The table below lists change in volume per atom, distance to the site's neighbours and maximum gap near the Fermi level for 9 point defects in crystals that contain zinc, calculated with r2SCAN+rVV10 in the unnamed code.

| crystal | crystal structure | defect | change in volume (%) | mean distance to neighbours (Å) | max. gap near the Fermi level (eV) |
|---|---|---|---|---|---|
| ZnS | P6_3mc | Se-doped, cell of 36 atoms | 1.991 | 2.6319 | 1.5 |
| MgZnO2 | Pmc2_1 | 25% Ga | 1.901 | 1.9012 | 2.2 |
| Li4Zn4AsP3 | P-43m | C-doped, cell of 48 atoms | -3.087 | 2.2218 | 1.4 |
| ZnAg2GeTe4 | I-4 | Si-doped, cell of 32 atoms | -0.519 | 2.5380 | 0.5 |
| MgZnCd2S4 | P3m1 | Mn-doped, cell of 32 atoms | 0.616 | 2.4478 | 1.9 |
| InGaZnO4 | R3m | Ta-doped, cell of 28 atoms | 1.529 | 2.0310 | 1.7 |
| ZnSnO3 | R-3 | Fe-doped, cell of 40 atoms | -1.533 | 1.9656 | 1.1 |
| MgZnGeSnO6 | R3 | Al-doped, cell of 40 atoms | -0.306 | 1.8686 | 2.9 |
| ZnGaNO | Pca2_1 | Ti-doped, cell of 32 atoms | 1.456 | 1.9075 | 2.0 |

At the top of the maximum gap near the Fermi level range is Al-doped MgZnGeSnO6 with 2.9 eV. At the bottom is Si-doped ZnAg2GeTe4 with 0.5 eV. In most pairs of crystals, the one with the larger maximum gap near the Fermi level has the smaller distance to the site's neighbours. The tendency does not hold for Mn-doped MgZnCd2S4 and Fe-doped ZnSnO3. With maximum gap near the Fermi level values of 1.9 eV and 1.1 eV, the distance to the site's neighbours of Mn-doped MgZnCd2S4 is larger: 2.4478 Å against 1.9656 Å. Of the crystals, 3 contain magnesium. Their maximum gap near the Fermi level averages 2.3 eV, against 1.4 eV for the remainder.